### Computed electron affinity, ionisation energy and minimum direct gap of selected films that contain germanium

Here we collect calculated electron affinity, ionisation energy and minimum direct gap for 7 films that contain germanium. The calculations used BLYP and were run in VASP 6.6.1. The crystal structures had been relaxed with PBE before these calculations.

```json
[
  {"crystal": "GeSnTeS(010)", "crystal structure": "Cm", "film": "8.4 Å", "electron affinity (eV)": 3.63, "ionisation energy (eV)": 4.5, "minimum direct gap (eV)": 1.080},
  {"crystal": "Si2Ge(001)", "crystal structure": "C2/c", "film": "16.2 Å, H-capped", "electron affinity (eV)": 3.53, "ionisation energy (eV)": 4.3, "minimum direct gap (eV)": 0.766},
  {"crystal": "In2Ge2O7(110)", "crystal structure": "C2/m", "film": "15.9 Å", "electron affinity (eV)": 5.80, "ionisation energy (eV)": 7.3, "minimum direct gap (eV)": 1.627},
  {"crystal": "Ge3N4(0001)", "crystal structure": "P6_3/m", "film": "6.2 Å", "electron affinity (eV)": 5.06, "ionisation energy (eV)": 6.1, "minimum direct gap (eV)": 0.997},
  {"crystal": "HfGeO4(100)", "crystal structure": "Cmmm", "film": "9.9 Å", "electron affinity (eV)": 6.93, "ionisation energy (eV)": 7.5, "minimum direct gap (eV)": 0.603},
  {"crystal": "SiGe5(11-20)", "crystal structure": "P3m1", "film": "8.1 Å, H-capped", "electron affinity (eV)": 3.34, "ionisation energy (eV)": 4.4, "minimum direct gap (eV)": 1.327},
  {"crystal": "SiGe(010)", "crystal structure": "Cm", "film": "7.9 Å, H-capped", "electron affinity (eV)": 3.14, "ionisation energy (eV)": 4.5, "minimum direct gap (eV)": 1.327}
]
```

The electron affinity is largest for HfGeO4(100) (6.93 eV) and smallest for SiGe(010) (3.14 eV). The electron affinity and the ionisation energy tend to go together in this table: a larger electron affinity usually comes with a higher ionisation energy.

The trend does not hold for Si2Ge(001) and SiGe(010). The electron affinity is 3.53 eV for Si2Ge(001) and 3.14 eV for SiGe(010), while the ionisation energy is 4.3 eV and 4.5 eV respectively, so the ionisation energy of Si2Ge(001) is lower. If we separate out the 3 crystals that contain silicon, their mean electron affinity comes to 3.34 eV, against 5.35 eV for the rest.